# Comparing band gap, ionisation energy and electron affinity in films that contain tellurium

Each row is one of 14 films that contain tellurium, with its band gap, ionisation energy and electron affinity as calculated with PBE0@PBE in GPAW 26.7.0. One thing to keep in mind is that the structures were relaxed beforehand with a different method, PBE.

```
crystal,crystal structure,film,band gap (eV),ionisation energy (eV),electron affinity (eV)
ZnCd2Te2S(010),Cm,4.4 Å,3.7,6.55,2.883
MgZnTe2(11-20),P3m1,8.9 Å,3.6,6.50,2.868
MgZnCd2Te4(010),Cm,4.6 Å,3.6,6.41,2.790
BeCdTeSe(11-20),P3m1,10.4 Å,3.1,6.39,3.300
MgZnCdTe3(11-20),P3m1,9.1 Å,3.2,6.35,3.143
CdTe(110),zinc blende,7.0 Å,2.8,6.13,3.301
ZnCdTe2(11-20),R3m,6.8 Å,3.0,6.13,3.141
ZnTe(10-10),wurtzite,15.1 Å,3.0,6.09,3.111
RuTe2(001),Pa-3,12.9 Å,1.6,5.79,4.235
Na2Bi2TeS3(010),Cm,8.3 Å,2.9,5.63,2.694
Ge5Te3SeS(010),Cm,6.2 Å,1.7,5.55,3.817
GeTe(11-20),–,"13 Å, Ge at the surface",1.6,5.32,3.699
SnPbTeSe(11-20),R3m,8.9 Å,1.9,5.25,3.354
KNaTe(001),Pnma,9.4 Å,3.2,4.41,1.234
```

Of all the crystals here, RuTe2(001) gives the largest electron affinity, 4.235 eV, and KNaTe(001) the smallest electron affinity, 1.234 eV. As a rough rule in this table, a larger electron affinity goes along with a smaller band gap, with some exceptions. Take MgZnCdTe3(11-20) and Na2Bi2TeS3(010), though. The electron affinity of MgZnCdTe3(11-20) is larger, 3.143 eV to 2.694 eV, but its band gap, at 3.2 eV, is larger than the 2.9 eV of Na2Bi2TeS3(010). If you put ZnCd2Te2S(010) next to KNaTe(001), you see the tendency fail again. The electron affinity of ZnCd2Te2S(010) is larger (2.883 eV against 1.234 eV), but its band gap (3.7 eV) is larger than that of KNaTe(001) (3.2 eV). In electron affinity, BeCdTeSe(11-20) and SnPbTeSe(11-20) are almost level, 3.300 eV against 3.354 eV. In band gap they are clearly apart, 3.1 eV against 1.9 eV.